# Crystals of three elements, mean nearest-neighbour distance, Young's modulus, density and maximum zone-centre phonon frequency without LO shift

The table lists mean nearest-neighbour distance, Young's modulus, density and maximum zone-centre phonon frequency without LO shift for 11 crystals of three elements, all computed with PET-OMat-S in UPET.

| crystal | mean nearest-neighbour distance (Å) | Young's modulus (GPa) | density (g/cm³) | max. phonon at Γ, no LO shift (cm⁻¹) |
|---|---|---|---|---|
| GaSn2Pb2 (P2/c) | 2.99 | 24.7 | 8.4 | 138 |
| SrMgGe (P-6m2) | 2.96 | 45.4 | 3.6 | 275 |
| NiAgSb2 (P-3m1) | 2.68 | 76.5 | 8.1 | 195 |
| PdMoSi2 (P4/mmm) | 2.61 | 92.7 | 7.6 | 300 |
| MnNi6Pt (Pmm2) | 2.52 | 190.6 | 10.6 | 267 |
| Ti3CdC (Pm-3m) | 2.30 | 238.3 | 5.8 | 643 |
| YSc7N8 (P2/m) | 2.26 | 342.4 | 4.5 | 636 |
| Sc4InN5 (Immm) | 2.25 | 313.6 | 5.1 | 609 |
| CaCoF4 (Cmmm) | 2.09 | 77.0 | 3.4 | 455 |
| ZrSiC2 (Pm) | 2.00 | 304.1 | 4.9 | 881 |
| Ga3As3N8 (Pm) | 1.85 | 143.1 | 5.0 | 879 |

At 881 cm⁻¹, the maximum zone-centre phonon frequency without LO shift of ZrSiC2 is the highest here. The maximum zone-centre phonon frequency without LO shift of GaSn2Pb2, 138 cm⁻¹, is the lowest. Crystals with a larger mean nearest-neighbour distance mostly have a lower maximum zone-centre phonon frequency without LO shift. Ti3CdC and CaCoF4 go against this: Ti3CdC has the larger mean nearest-neighbour distance (2.30 Å vs 2.09 Å), yet its maximum zone-centre phonon frequency without LO shift is higher (643 cm⁻¹ vs 455 cm⁻¹). The 3 crystals that contain nitrogen have a mean maximum zone-centre phonon frequency without LO shift of 708 cm⁻¹, the others 394 cm⁻¹.